Films that contain manganese: calculated density of states near the Fermi level and maximum atomic spin moment

Here we present density of states near the Fermi level and maximum atomic spin moment for 7 films that contain manganese, all calculated with RPBE in VASP. We used structures previously relaxed at the PBE level.

| crystal | crystal structure | film | DOS within 0.2 eV of the Fermi level (states/eV per atom) | max. spin moment of an atom (μB) |
|---|---|---|---|---|
| Nb5V2Mn3(010) | – | 11 Å, V at the surface | 1.1 | 2.059 |
| MnPt3(111) | Cu3Au type | 11.3 Å | 0.9 | 4.013 |
| Mn3AsP2(001) | – | 9 Å, As at the surface | 0.7 | 2.566 |
| MgMnGe(100) | P4/nmm | 5.8 Å | 0.7 | 3.127 |
| Mn3SbP2(001) | – | 9 Å, Sb at the surface | 0.6 | 2.759 |
| MnAlAu2(110) | Heusler | 4.5 Å | 0.5 | 4.145 |
| MnZnPd2(110) | Pmmm | 9.0 Å | 0.4 | 4.055 |

As a general tendency, the maximum atomic spin moment is smaller in crystals whose density of states near the Fermi level is higher. The trend does not hold for MnPt3(111) and Mn3SbP2(001). Although MnPt3(111) has the higher density of states near the Fermi level (0.9 states/eV per atom versus 0.6 states/eV per atom), its maximum atomic spin moment of 4.013 μB is larger than the 2.759 μB of Mn3SbP2(001). Nb5V2Mn3(010) shows the highest density of states near the Fermi level in the table, at 1.1 states/eV per atom, while MnZnPd2(110) shows the lowest, at 0.4 states/eV per atom.